## Iodine-doped crystals, with calculated substitution energy and distance to the site's neighbours

The table lists 12 iodine-doped crystals with their substitution energy and distance to the site's neighbours. All values were calculated with rev-vdW-DF2 in VASP.

\begin{tabular}{lrrrr}
\hline
crystal & crystal structure & defect & substitution energy (eV) & mean distance to neighbours (Å) \\
\hline
GeBi2Te4 & R-3m & I-doped, cell of 28 atoms & -0.04 & 3.249 \\
Pd2Se3S & P2\_1 & I-doped, cell of 24 atoms & 0.74 & 2.732 \\
WMoTe4 & P-6m2 & I-doped, cell of 24 atoms & 0.63 & 2.779 \\
W2Te3S & P3m1 & I-doped, cell of 24 atoms & 1.59 & 2.790 \\
NbSe2 & P6\_3/mmc & I-doped, cell of 24 atoms & -0.21 & 2.848 \\
H6C6Br3N & P2\_1/m & I-doped, cell of 32 atoms & 0.28 & 2.117 \\
TaPtSe4 & P-3m1 & I-doped, cell of 24 atoms & 0.65 & 2.751 \\
TiWTe2Se2 & P-6m2 & I-doped, cell of 24 atoms & -0.07 & 2.750 \\
W4TeSe6S & P3m1 & I-doped, cell of 48 atoms & 0.84 & 2.769 \\
Ti2TeSe3 & P3m1 & I-doped, cell of 24 atoms & -0.05 & 2.819 \\
Sn3Se4S2 & P-3m1 & I-doped, cell of 36 atoms & -0.33 & 3.070 \\
Sb2S3 & Pnma & I-doped, cell of 40 atoms & 0.90 & 3.037 \\
\hline
\end{tabular}

In this table, the distance to the site's neighbours does not follow the substitution energy in any clear way.

Only neutral defects are considered. Their energies assume exchange of atoms with the pure elements.